**Density and mean nearest-neighbour distance in a set of crystals that contain lutetium**

In the following table I have gathered the density and mean nearest-neighbour distance of 20 crystals that contain lutetium, which were obtained from PBE calculations carried out in GPAW. While the other values come from the calculations, the mean atomic mass is fixed by the formula of each crystal.

| crystal | structure | density (g/cm³) | mean nearest-neighbour distance (Å) | mean atomic mass (u) |
|---|---|---|---|---|
| LuH2Cl | P6/mmm | 5.65 | 2.263 | 53.11 |
| La2LuAlO6 | R3 | 6.72 | 2.087 | 57.58 |
| LuYO3 | P6_3/mmc | 6.94 | 2.197 | 62.37 |
| La2LuInO6 | R3 | 7.04 | 2.241 | 66.36 |
| NaLuO2 | R-3m | 7.06 | 2.324 | 57.49 |
| LuY | WC type | 7.07 | 3.471 | 131.94 |
| LuTiH4 | P4/mmm | 7.17 | 1.991 | 37.81 |
| LuAlSn | Imma | 7.86 | 2.924 | 106.89 |
| LaLuSn6 | P4/mmm | 7.96 | 3.309 | 128.27 |
| LuZr | WC type | 8.59 | 3.272 | 133.10 |
| LaLuRu6Si4 | P6/mmm | 8.67 | 2.561 | 86.05 |
| LuIn2Ge | P4/mmm | 8.73 | 3.051 | 119.31 |
| Lu2Zn3In3 | Pmm2 | 8.76 | 2.939 | 111.32 |
| LuAlAu | half-Heusler | 9.56 | 2.824 | 132.97 |
| LuPdGe | P6_3mc | 10.18 | 2.689 | 118.01 |
| Lu2Ru2SiGe | Pmn2_1 | 10.18 | 2.619 | 108.80 |
| LuAuGe | P6_3mc | 12.02 | 2.751 | 148.19 |
| LuPtSn | P-62m | 12.74 | 2.861 | 162.92 |
| LuYIr6B3C | P-6m2 | 15.12 | 2.357 | 121.80 |
| LuOs3B2 | P6/mmm | 16.00 | 2.333 | 127.88 |

- In most cases, the crystals with a higher mean atomic mass are also the ones whose mean nearest-neighbour distance is larger, so the two properties tend to rise together.
- An example that breaks the trend is LuOs3B2, whose mean atomic mass of 127.88 u is higher than the 106.89 u of LuAlSn, but whose mean nearest-neighbour distance of 2.333 Å is smaller than the 2.924 Å of LuAlSn.
- The crystals LuAuGe and LuIn2Ge break the pattern as well, since LuAuGe combines the higher mean atomic mass of the two (148.19 u vs. 119.31 u) with a smaller mean nearest-neighbour distance (2.751 Å vs. 3.051 Å).
- The two ends of the range of mean nearest-neighbour distance are LuY, with the largest mean nearest-neighbour distance of 3.471 Å, and LuTiH4, with the smallest mean nearest-neighbour distance of 1.991 Å.
- Although the mean atomic mass of LaLuSn6 (128.27 u) is almost equal to that of LuOs3B2 (127.88 u), the two crystals differ clearly in mean nearest-neighbour distance, with 3.309 Å and 2.333 Å.